Using GPAW and PBEsol, we calculated the formation energies for 10 crystals that contain molybdenum, and the table shows the results. The mean atomic mass is not a calculated result. It follows directly from each crystal's formula.

| crystal | structure | mean atomic mass (u) | formation energy (eV/atom) |
|---|---|---|---|
| VMoN2 | R-3m | 44 | −0.69 |
| Cr2Mo2CN3 | P-3m1 | 44 | −0.52 |
| CrW2MoO12 | Amm2 | 44 | −1.91 |
| ZrHfMo2N4 | Cm | 65 | −1.20 |
| ZrMoSi | P-62m | 72 | −0.70 |
| Ga2Mo3 | P4/mbm | 85 | 0.03 |
| Ru3Mo | P-6m2 | 100 | 0.04 |
| Pd5Pt3Mo4 | C2 | 125 | −0.25 |
| WMo2 | Cmcm | 125 | −0.01 |
| TaMo | R-3m | 138 | 0.25 |

There is a clear tendency here for a higher mean atomic mass to come with a higher formation energy. ZrHfMo2N4 and VMoN2 go against this trend. ZrHfMo2N4 has the higher mean atomic mass (65 u against 44 u), yet its formation energy is lower, at −1.20 eV/atom against −0.69 eV/atom. The comparison of ZrMoSi with Cr2Mo2CN3 also goes against the trend. The mean atomic mass of ZrMoSi is higher (72 u versus 44 u), while its formation energy (−0.70 eV/atom) is lower than that of Cr2Mo2CN3 (−0.52 eV/atom). No crystal in the table exceeds the formation energy of TaMo, at 0.25 eV/atom, and none falls below that of CrW2MoO12, at −1.91 eV/atom.